## Computed mean nearest-neighbour distance, refractive index and static permittivity across crystals that contain nitrogen

We report the mean nearest-neighbour distance, refractive index and static permittivity of 16 crystals that contain nitrogen, calculated at the PBE level with VASP 6.6.1.

| crystal | structure | mean nearest-neighbour distance (Å) | long-wavelength refractive index | static relative permittivity |
|---|---|---|---|---|
| SiGeC4N8 | P-43m | 1.28 | 1.58 | 4.88 |
| LiNO3 | R-3c | 1.45 | 1.61 | 8.34 |
| NaLiN2O6 | R-3 | 1.48 | 1.55 | 6.82 |
| NaNO3 | R32 | 1.51 | 1.48 | 6.38 |
| AlB2N3 | Imm2 | 1.62 | 2.19 | 8.97 |
| SiPN3 | Amm2 | 1.67 | 2.08 | 8.92 |
| SiGeN2O | P2_1 | 1.71 | 1.92 | 6.91 |
| Zn2SiGeN4 | P2_1 | 1.86 | 2.31 | 10.06 |
| Al2Ga3N5 | I-4m2 | 1.94 | 2.32 | 9.91 |
| AlGa5N6 | P31m | 1.94 | 2.38 | 10.47 |
| AlGa5N6 | P3m1 | 1.95 | 2.38 | 10.45 |
| Al2GaN3 | Immm | 2.04 | 2.46 | 28.54 |
| Sc2GaN3 | Immm | 2.19 | 3.14 | 111.20 |
| YScInN3 | P3m1 | 2.33 | 3.06 | 50.09 |
| Sr2NCl | R-3m | 2.76 | 2.16 | 15.94 |
| Sr2BrN | R-3m | 2.81 | 2.23 | 15.78 |

As a general tendency, the static permittivity is higher in crystals whose mean nearest-neighbour distance is larger. Sr2BrN and Sc2GaN3 go against this trend: Sr2BrN has the larger mean nearest-neighbour distance of the two (2.81 Å against 2.19 Å), yet its static permittivity is lower (15.78 against 111.20). Likewise, NaNO3 combines a larger mean nearest-neighbour distance than LiNO3 (1.51 Å compared with 1.45 Å) with a static permittivity that is lower (6.38 compared with 8.34). The static permittivity ranges from 4.88 for SiGeC4N8 to 111.20 for Sc2GaN3.